Each row is one of 7 crystals that contain tantalum, with its calculated mean nearest-neighbour distance, maximum zone-centre phonon frequency without LO shift and elastic constant C44. The method was PET-OMAD-S, and the program was UPET 0.3.1.

```
crystal	mean nearest-neighbour distance (Å)	max. phonon at Γ, no LO shift (cm⁻¹)	C44 (GPa)
TaNbVC3 (I4mm)	2.12	761	124.7
Hf4Ta5MoSi6 (P3)	2.62	409	58.8
TaWMo2Si8 (I-4m2)	2.61	409	158.7
TaAl2 (P6/mmm)	2.64	400	70.2
TiTaW2Mo4 (P4/mmm)	2.72	278	66.8
TaGa2 (P6/mmm)	2.63	223	54.0
TaTe4 (P4/mcc)	2.87	182	12.5
```

Elastic constant C44 and maximum zone-centre phonon frequency without LO shift go together, as a rule. A higher elastic constant C44 mostly comes with a higher maximum zone-centre phonon frequency without LO shift. TaAl2 breaks the tendency. With 70.2 GPa, its elastic constant C44 is higher than the 58.8 GPa of Hf4Ta5MoSi6. Its maximum zone-centre phonon frequency without LO shift of 400 cm⁻¹ is lower than the 409 cm⁻¹ of Hf4Ta5MoSi6. TaWMo2Si8 has the highest elastic constant C44 in the table, 158.7 GPa. TaTe4 has the lowest elastic constant C44, 12.5 GPa.